Calculated density of states near the Fermi level, surface energy, work function and mean nearest-neighbour distance for films that contain silicon

The table lists the density of states near the Fermi level, surface energy, work function and mean nearest-neighbour distance of 13 films that contain silicon, calculated with PBEsol in GPAW 26.7.0.

| crystal | crystal structure | film | DOS within 0.2 eV of the Fermi level (states/eV per atom) | surface energy (J/m²) | work function (eV) | mean nearest-neighbour distance (Å) |
|---|---|---|---|---|---|---|
| CoPtSi2(010) | Pmc2_1 | 5.9 Å | 0.5 | 2.4 | 4.79 | 2.27 |
| CoSi2(110) | fluorite | 15.0 Å | 0.4 | 2.0 | 4.97 | 2.30 |
| CoRuSiGe(110) | P4mm | 8.8 Å | 0.9 | 1.4 | 4.82 | 2.33 |
| Rh3Si2(0001) | P-3m1 | 10.1 Å | 0.5 | 1.9 | 4.64 | 2.39 |
| VSi2(0001) | P6_422 | 4.2 Å | 0.8 | 2.3 | 4.38 | 2.43 |
| NbIrSi(100) | Pnma | 6.4 Å | 0.5 | 3.3 | 4.88 | 2.45 |
| Ru2SiGe(110) | P4/mmm | 6.3 Å | 0.6 | 1.8 | 4.87 | 2.49 |
| TiVSi2(100) | Immm | 6.8 Å | 0.8 | 2.0 | 4.07 | 2.50 |
| Mg2Cu3Si(10-10) | P6_3/mmc | 8.6 Å | 0.3 | 1.4 | 3.98 | 2.52 |
| TaWSi4(100) | C2/m | 4.0 Å | 0.8 | 2.4 | 4.43 | 2.53 |
| TiSiGe(001) | P2/c | 6.5 Å | 0.8 | 1.9 | 4.08 | 2.54 |
| WSiGe(010) | Cm | 6.9 Å | 0.7 | 2.2 | 4.41 | 2.54 |
| CsSi(001) | Cmcm | 5.8 Å | 1.0 | 0.4 | 2.57 | 2.90 |

Crystals with a larger work function mostly have a smaller mean nearest-neighbour distance. NbIrSi(100) breaks the pattern relative to CoPtSi2(010). Its work function is larger (4.88 eV against 4.79 eV), and still its mean nearest-neighbour distance is larger (2.45 Å against 2.27 Å).